## Calculated maximum atomic spin moments of crystals of space group Immm

We compute the maximum atomic spin moments of 9 crystals of space group Immm with r2SCAN, using the unnamed plane-wave code, and collect the results in the table below. We relax all crystal structures with PBEsol before these calculations. The mean atomic mass column reflects the composition only and is not a result of the calculations.

| crystal | max. spin moment of an atom (μB) | mean atomic mass (u) |
|---|---|---|
| Ni2Pt | 0.89 | 104.2 |
| MnFeNi5Pt | 3.58 | 74.9 |
| Hf2TiS6 | 0.22 | 66.4 |
| Fe2Ni | 2.87 | 56.8 |
| Sr3Fe2O5 | 2.90 | 45.5 |
| Mn2ZnS3 | 4.27 | 45.2 |
| Fe2MoB4 | 1.11 | 35.8 |
| Ti2CrN3 | 2.14 | 31.6 |
| NaLiCr2F8 | 2.36 | 23.8 |

Across the table, the mean atomic mass gives no clear indication of the maximum atomic spin moment. Of all entries, Mn2ZnS3 shows the largest maximum atomic spin moment, at 4.27 μB, while Hf2TiS6 shows the smallest maximum atomic spin moment, at 0.22 μB.